## Band gap on the k-point mesh and net spin moment per atom of crystals that contain oxygen

Listed here are 7 crystals that contain oxygen together with their band gap on the k-point mesh and net spin moment per atom. The calculations used r2SCAN as implemented in VASP 6.6.1. Before these calculations, all structures had been relaxed with PBE+U. Gaps under 0.1 eV are given as zero.

```
crystal     structure  gap on the k-point mesh (eV)  net moment per atom (μB)
SrMn2NiO6        C2/m                          0.00                     0.801
Ba2Sc2CoO6       Fmmm                          0.00                     0.227
CrSeO5           P4/n                          0.00                     0.286
Rb4Mn2O5         C2/c                          0.21                     0.727
Cr3FeO6        Cmc2_1                          0.88                     0.200
LuSc2Mn3O9     P6_3cm                          0.95                     0.000
Ni3GeO5        P4/nmm                          1.67                     0.000
```

As a rule, the entries with a larger band gap on the k-point mesh are those with a smaller net spin moment per atom. Rb4Mn2O5 and Ba2Sc2CoO6 go against this: Rb4Mn2O5 has the larger band gap on the k-point mesh of the two (0.21 eV against 0.00 eV), yet its net spin moment per atom is larger, 0.727 μB against 0.227 μB.